Net spin moment per atom, volume per atom and band gap on the k-point mesh of crystals that contain manganese

For 19 crystals that contain manganese, the net spin moment per atom, volume per atom and band gap on the k-point mesh were calculated at the PBE+U level in VASP. The results are tabulated below. Gaps under 0.1 eV are given as zero. The mean atomic mass was not a result of the calculations. It followed from the chemical formula.

| crystal | structure | mean atomic mass (u) | net moment per atom (μB) | volume per atom (Å³) | gap on the k-point mesh (eV) |
|---|---|---|---|---|---|
| Li2MnCoF7 | C2/m | 23.70 | 0.273 | 12.16 | 1.10 |
| Ca8MnSi2O14 | C2 | 26.23 | 0.120 | 12.84 | 2.13 |
| Li4Mn5Ni3O16 | Cm | 26.23 | 0.679 | 9.75 | 0.00 |
| K3MnF6 | P-1 | 28.62 | 0.400 | 17.43 | 1.83 |
| K4MnCu3F12 | Cmmm | 31.50 | 0.105 | 14.05 | 0.00 |
| MnAg2C2O6 | P2_1/c | 35.52 | 0.000 | 16.69 | 1.85 |
| LaMnBO5 | P3_1 | 35.58 | 0.375 | 12.49 | 0.92 |
| BaMn2F8 | I422 | 36.29 | 0.000 | 17.19 | 3.46 |
| MnNi3Cu4O8 | R-3m | 38.32 | 0.438 | 9.72 | 0.00 |
| MnCo4SbO8 | C2/m | 38.60 | 0.286 | 11.48 | 0.25 |
| Mn2Cr2Sb2O9 | P-3c1 | 40.09 | 1.012 | 11.95 | 0.00 |
| NbMn3AgO6 | R-3c | 41.96 | 0.000 | 12.87 | 1.20 |
| NbMnAgO4 | P4_122 | 45.67 | 0.000 | 13.62 | 1.84 |
| La3HfMn5O14 | P321 | 47.56 | 0.870 | 14.12 | 0.00 |
| MnCoHgF6 | P4_2nm | 47.61 | 0.889 | 14.37 | 1.28 |
| MnPbCO4 | Pnma | 48.31 | 0.000 | 14.49 | 2.23 |
| Sr2MnReO6 | Fm-3m | 51.24 | 0.400 | 13.32 | 0.00 |
| MnBiO2F2 | C2/c | 55.65 | 0.667 | 14.44 | 1.03 |
| MnTl2Ge2O6 | Fdd2 | 64.09 | 0.455 | 17.95 | 2.37 |

A pair with almost equal volume per atom but distinct band gap on the k-point mesh was K3MnF6 and BaMn2F8: 17.43 Å³ and 17.19 Å³, against 1.83 eV and 3.46 eV. As a rule, where the volume per atom was larger, the band gap on the k-point mesh was larger too. MnBiO2F2 and Ca8MnSi2O14 went against this trend. MnBiO2F2 had the larger volume per atom of the two (14.44 Å³ against 12.84 Å³), yet its band gap on the k-point mesh was smaller: 1.03 eV against 2.13 eV.

The results said nothing about whether all of these crystals could be made. Several were purely hypothetical.